The following table gives calculated values for 17 point defects in crystals that contain phosphorus: the defect formation energy and maximum shift of a host atom, obtained with MACE-MPA-0+D3(BJ) in MACE.

| crystal | crystal structure | defect | defect formation energy (eV) | max. shift of a host atom (Å) |
|---|---|---|---|---|
| AlP | wurtzite | Al vacancy, cell of 35 atoms | 4.0 | 0.21 |
| AlGa5P3N3 | P3m1 | Ga vacancy (site 5 of 5), cell of 47 atoms | 3.7 | 0.23 |
| Al5GaAs2P4 | P3m1 | P vacancy (site 4 of 4), cell of 35 atoms | 3.6 | 0.45 |
| Al4Ga2As5P | Cm | Al vacancy (site 4 of 4), cell of 35 atoms | 3.6 | 0.36 |
| TaNbAsP | Cm | As-on-Nb antisite (next to 2 As and 4 P), cell of 36 atoms | 3.3 | 0.08 |
| Al7Sb2As2P3 | R3m | As vacancy (site 2 of 2), cell of 55 atoms | 3.2 | 0.48 |
| Al4GaP5 | R3m | P-on-Al antisite (site 2 of 4), cell of 30 atoms | 2.6 | 0.13 |
| GaIn5P6 | P-4m2 | P vacancy (site 1 of 3), cell of 23 atoms | 2.3 | 0.47 |
| BPO4 | I-4 | O interstitial, cell of 49 atoms | 2.3 | 0.74 |
| AlInP2 | R3m | P vacancy (next to 1 Al and 3 In), cell of 27 atoms | 1.8 | 0.50 |
| Al5SbAs3P | Cm | Al interstitial, cell of 31 atoms | 1.7 | 0.19 |
| AlGa5As3P3 | Pmm2 | Ga-on-P antisite (site 1 of 3), cell of 24 atoms | 1.5 | 0.10 |
| GaIn3P4 | Cm | P vacancy (site 2 of 4), cell of 31 atoms | 1.5 | 0.50 |
| GaIn4As2P3 | R3m | Ga-on-P antisite (site 2 of 3), cell of 30 atoms | 1.3 | 0.07 |
| Al2SbP | P-4m2 | Cu interstitial, cell of 33 atoms | 1.2 | 0.12 |
| Ga5Sb2As2P | R3m | As-on-Sb antisite (site 1 of 2), cell of 30 atoms | -0.6 | 0.15 |
| Cd2PCl | R3m | Cl-on-P antisite, cell of 28 atoms | -2.2 | 0.73 |

In this table, the maximum shift of a host atom and the defect formation energy show no clear relation to each other. Of the crystals in the table, the Al vacancy in AlP has the highest defect formation energy (4.0 eV) and the Cl-on-P antisite in Cd2PCl has the lowest defect formation energy (-2.2 eV). The O interstitial in BPO4 and the Cl-on-P antisite in Cd2PCl have nearly the same maximum shift of a host atom (0.74 Å and 0.73 Å), but clearly different values of defect formation energy: 2.3 eV and -2.2 eV. Among the crystals, 10 contain aluminium. Their mean defect formation energy is 2.7 eV, while the other crystals have a mean of 1.1 eV. The defects are neutral, and their energies are for atoms exchanged with the pure elements.